This entry holds the lattice parameter a and density of 9 crystals with the cubic perovskite structure, as calculated with PBEsol in VASP. The mean atomic mass column comes from the formulas, not from the calculations.

```json
[
  {"crystal": "CsPbCl3", "mean atomic mass (u)": 89, "a (Å)": 5.62, "density (g/cm³)": 4.230},
  {"crystal": "BaBiO3", "mean atomic mass (u)": 79, "a (Å)": 4.36, "density (g/cm³)": 7.884},
  {"crystal": "RbAsS3", "mean atomic mass (u)": 51, "a (Å)": 4.83, "density (g/cm³)": 3.774},
  {"crystal": "CaTlH3", "mean atomic mass (u)": 49, "a (Å)": 4.20, "density (g/cm³)": 5.553},
  {"crystal": "MgTiS3", "mean atomic mass (u)": 34, "a (Å)": 4.65, "density (g/cm³)": 2.786},
  {"crystal": "HfZnS3", "mean atomic mass (u)": 68, "a (Å)": 4.88, "density (g/cm³)": 4.868},
  {"crystal": "CsSnBr3", "mean atomic mass (u)": 98, "a (Å)": 5.77, "density (g/cm³)": 4.249},
  {"crystal": "BaCeO3", "mean atomic mass (u)": 65, "a (Å)": 4.45, "density (g/cm³)": 6.127},
  {"crystal": "TlSnCl3", "mean atomic mass (u)": 86, "a (Å)": 5.47, "density (g/cm³)": 4.355}
]
```

CsSnBr3 has the largest lattice parameter a here, at 5.77 Å, and CaTlH3 the smallest, at 4.20 Å. On the whole, the lattice parameter a rises with the mean atomic mass: where the mean atomic mass is higher, the lattice parameter a is mostly larger too. The tendency does not hold for BaBiO3 and RbAsS3. Although BaBiO3 has the higher mean atomic mass, 79 u compared with 51 u, its lattice parameter a of 4.36 Å is smaller than the 4.83 Å of RbAsS3.